### Computed band gap on the k-point mesh and formation energy for crystals of four elements

For 7 crystals of four elements, I calculated the band gap on the k-point mesh and formation energy with PBE+U as implemented in VASP. The results are collected in the following table. Zero stands for any gap under 0.1 eV.

```
crystal             gap on the k-point mesh (eV)  formation energy (eV/atom)
Cs2RbMnF7 (P4/mbm)                          1.68                      −2.905
Ta2Zn2NiO8 (C2/c)                           3.60                      −2.542
LiMn3CoO8 (R-3m)                            1.94                      −1.799
GdTbPt2Si4 (Immm)                           0.00                      −0.964
Gd3LuMn2Ga6 (C2/m)                          0.00                      −0.454
KMnAgF4 (P4/mmm)                            0.72                      −2.442
Gd2Al6AuSi4 (R-3m)                          0.00                      −0.385
```

Crystals with a higher formation energy tend to have a smaller band gap on the k-point mesh, although the trend is not without exceptions. The tendency does not hold for Ta2Zn2NiO8 and Cs2RbMnF7. The formation energy of Ta2Zn2NiO8 is higher (−2.542 eV/atom, against −2.905 eV/atom for Cs2RbMnF7). Its band gap on the k-point mesh is larger (3.60 eV, against 1.68 eV).